Calculations with PET-OMAD-S, run in UPET 0.3.1, supplied the outward shift of the neighbours and maximum shift of a host atom of the 10 molybdenum vacancies in crystals that contain nitrogen collected in the table below.

```
crystal    crystal structure                                      defect  mean outward shift of neighbours (Å)  max. shift of a host atom (Å)
CrMoCN                 P-6m2                Mo vacancy, cell of 31 atoms                                  0.00                           0.07
HfMoN2                 P-6m2                Mo vacancy, cell of 31 atoms                                  0.16                           0.31
TiMo3CN3                P3m1  Mo vacancy (site 3 of 3), cell of 31 atoms                                  0.01                           0.09
MoN                  WC type                Mo vacancy, cell of 35 atoms                                  0.05                           0.12
WMo3N4                 P-3m1  Mo vacancy (site 2 of 2), cell of 31 atoms                                  0.00                           0.09
W4MoN5                 P-6m2                Mo vacancy, cell of 39 atoms                                  0.01                           0.14
TaMoN2                   P-6  Mo vacancy (site 2 of 3), cell of 35 atoms                                  0.06                           0.12
WMoN2                   P3m1  Mo vacancy (site 1 of 2), cell of 31 atoms                                  0.02                           0.18
ZrMoN2                 P-6m2                Mo vacancy, cell of 31 atoms                                  0.20                           0.36
TaW2Mo2N5              P-6m2                Mo vacancy, cell of 39 atoms                                  0.02                           0.15
```

In most cases, the crystals with the larger outward shift of the neighbours are also the ones with the larger maximum shift of a host atom. The Mo vacancy in TaMoN2 and the Mo vacancy in WMoN2 go against the tendency: the Mo vacancy in TaMoN2 has the larger outward shift of the neighbours of the two (0.06 Å against 0.02 Å), while its maximum shift of a host atom is smaller (0.12 Å against 0.18 Å). At one end of the range stands the Mo vacancy in ZrMoN2, whose maximum shift of a host atom of 0.36 Å is the largest here. At the other end is the Mo vacancy in CrMoCN, with 0.07 Å.